## Results for sheets that contain molybdenum: band gap and ionisation energy

The following table holds calculated values of the band gap and ionisation energy for 8 sheets that contain molybdenum. The calculations were done with r2SCAN+rVV10 in VASP. The calculations were done on structures that had previously been relaxed with r2SCAN+D3(BJ).

| crystal | form | band gap (eV) | ionisation energy (eV) |
|---|---|---|---|
| Mo2SeS3 | 2 layers | 1.17 | 5.239 |
| MoSe2 | 2 layers | 1.32 | 5.346 |
| MoSeS | single layer | 1.69 | 5.819 |
| MoS2 | single layer | 1.78 | 6.139 |
| WMo3S8 | single layer | 1.81 | 6.096 |
| WMoS4 | single layer | 1.85 | 6.055 |
| CdMoTeO6 | single layer | 3.56 | 8.313 |
| ZrMo2O8 | single layer | 3.71 | 9.193 |

- The ionisation energy is highest for ZrMo2O8 (9.193 eV) and lowest for Mo2SeS3 (5.239 eV).
- Where the band gap is larger, the ionisation energy is mostly higher too.
- This does not hold for WMoS4 and MoS2. The band gap of WMoS4 is larger (1.85 eV against 1.78 eV), but its ionisation energy is lower, at 6.055 eV against 6.139 eV.
- For the 5 crystals that contain sulfur, the mean ionisation energy is 5.870 eV. For the remaining ones, it is 7.617 eV.